This memo covers 13 crystals of four elements. For each one the table gives maximum atomic spin moment and density of states near the Fermi level, as calculated with AM05 in VASP. The crystal structures had been relaxed beforehand with PBE.

```
crystal     structure  max. spin moment of an atom (μB)  DOS within 0.2 eV of the Fermi level (states/eV per atom)
RbAlCuN2        P-4m2                             0.235                                                       0.56
ZrTi3VN5         I4mm                             0.351                                                       0.53
K2IrMoO6       P4/mmm                             0.419                                                       0.41
Zn2Co6BN       P4/mmm                             0.510                                                       1.05
HfRuPb2O6      P4/mmm                             1.076                                                       0.37
V2CuAuTe4       P-6m2                             2.042                                                       0.94
MnCoTe2S2          Pm                             2.173                                                       0.71
Mn6Zn2BN       P4/mmm                             2.491                                                       0.68
Fe2CuAuBi2      P-4m2                             2.590                                                       0.99
Fe2Co2NiPt     P4/mmm                             2.760                                                       1.00
MnFe2Co2Ni     P4/mmm                             3.138                                                       0.95
MnBiSO2          P4mm                             3.594                                                       0.15
Mn2CoSnO6          R3                             4.017                                                       0.42
```

Knowing the density of states near the Fermi level of a crystal here tells you little about its maximum atomic spin moment. Taking the 4 crystals that contain oxygen as one group, their mean density of states near the Fermi level is 0.34 states/eV per atom, while the rest of the table averages 0.82 states/eV per atom. For density of states near the Fermi level, the range runs from 0.15 states/eV per atom for MnBiSO2 up to 1.05 states/eV per atom for Zn2Co6BN.